**Crystals that contain germanium: density of states near the Fermi level and net spin moment per atom**

Below are calculated values of the density of states near the Fermi level and net spin moment per atom for 15 crystals that contain germanium. The method throughout was PBEsol, run in FLEUR MaX-R8.1.

| crystal | structure | DOS within 0.2 eV of the Fermi level (states/eV per atom) | net moment per atom (μB) |
|---|---|---|---|
| CoPt5Si2Ge | Amm2 | 0.5 | 0.00 |
| GaCo4Ge3 | R3 | 0.7 | 0.12 |
| VGeSn | Fdd2 | 0.8 | 0.17 |
| ZnCo4Ge3 | R3 | 0.6 | 0.25 |
| Co2Pt2SiGe | P-6m2 | 0.7 | 0.26 |
| Co3Si2Ge | Cmmm | 0.8 | 0.26 |
| Fe2SiGe | P2_1 | 1.0 | 0.45 |
| Co2Pt2GePb | P-6m2 | 0.9 | 0.48 |
| FeGe | P2_13 | 0.8 | 0.51 |
| Mn3Ge | Pm-3n | 1.4 | 0.54 |
| Co3Ge | Cu3Au type | 1.7 | 0.65 |
| MnFe2Ge | Heusler | 1.0 | 0.76 |
| MnCoGe | P6_3/mmc | 0.8 | 0.94 |
| MnNiRhGe | F-43m | 0.8 | 1.03 |
| SmCo2Ge2 | I4/mmm | 2.1 | 1.17 |

The largest net spin moment per atom in the table belongs to SmCo2Ge2 (1.17 μB), and the smallest to CoPt5Si2Ge (0.00 μB). Net spin moment per atom and density of states near the Fermi level broadly go together here: a larger net spin moment per atom usually comes with a higher density of states near the Fermi level. MnCoGe goes against this: its net spin moment per atom is larger than that of Fe2SiGe (0.94 μB against 0.45 μB), yet its density of states near the Fermi level is lower (0.8 states/eV per atom against 1.0 states/eV per atom). Of the crystals listed, 4 contain manganese. Their mean net spin moment per atom is 0.82 μB, whilst the others come to 0.39 μB.